## Elastic constant C33 and elastic constant C11 for a set of elemental crystals

For 8 elemental crystals, elastic constant C33 and elastic constant C11 were calculated with PBE using GPAW 26.7.0. The results are given below.

```
crystal      C33 (GPa)  C11 (GPa)
Ca (I4/mmm)       19.2         16
Na (I4/mmm)        8.6          9
Ag (hcp)         146.0        139
S (P3_221)        95.6          3
Ti (P6/mmm)      250.1        199
Ta (P6/mmm)      424.3        285
Sb (R-3m)         35.3         88
In (I4/mmm)       36.1         35
```

The data show a tendency for elastic constant C33 to increase with elastic constant C11: entries with a higher elastic constant C11 mostly have a higher elastic constant C33. Ca and S do not follow this tendency. Ca has the higher elastic constant C11 (16 GPa against 3 GPa), but its elastic constant C33 is lower (19.2 GPa against 95.6 GPa). The highest elastic constant C33 in the table belongs to Ta (424.3 GPa), the lowest to Na (8.6 GPa).